Band gap on the k-point mesh and maximum atomic spin moment of crystals that contain manganese

We calculated the band gap on the k-point mesh and maximum atomic spin moment of 16 crystals that contain manganese with PBE+U, using VASP, and the results are collected in the table. Gaps under 0.1 eV are given as zero. The mean atomic mass is not a calculated result. It follows directly from the formula.

```
crystal       structure  mean atomic mass (u)  gap on the k-point mesh (eV)  max. spin moment of an atom (μB)
Mn2Co3NiO6         C2/m                 36.78                          0.00                               4.1
RbMnSn3O8            Cm                 48.04                          0.00                               3.9
K2Mn3PdO6          R-3m                 37.12                          0.00                               3.7
K2Na6Mn5O10          Cm                 28.30                          0.00                               3.6
Mn2Ag5O6          P-31m                 57.32                          0.00                               3.9
MnNiPb2O5          Ima2                 67.56                          0.00                               3.8
Mn3PO7              R3m                 27.98                          0.00                               4.0
Mn3Cr2FeO8         R-3m                 32.33                          0.18                               4.5
Rb2Mn3O4           C2/c                 44.42                          1.16                               4.5
BaMn2B2O6        I4/mcm                 33.17                          1.31                               4.6
Mg6MnNiO8        P4/mmm                 24.22                          1.33                               4.6
Li3MnFe3O8         R-3m                 24.75                          1.71                               4.3
Li2Ta2MnO7         Cmcm                 45.23                          2.56                               4.6
Mn3TlF7            Imma                 45.65                          2.86                               4.7
SrMnSiO4     P2_12_12_1                 33.52                          3.11                               4.6
Rb4Mg3MnF12        R-3m                 34.89                          4.67                               4.7
```

On the whole, crystals with a larger band gap on the k-point mesh also have a larger maximum atomic spin moment, though the pattern is not without exceptions. One exception is Li3MnFe3O8 compared with BaMn2B2O6. Although the band gap on the k-point mesh of Li3MnFe3O8 is larger, at 1.71 eV against 1.31 eV, its maximum atomic spin moment of 4.3 μB is smaller than the 4.6 μB of BaMn2B2O6.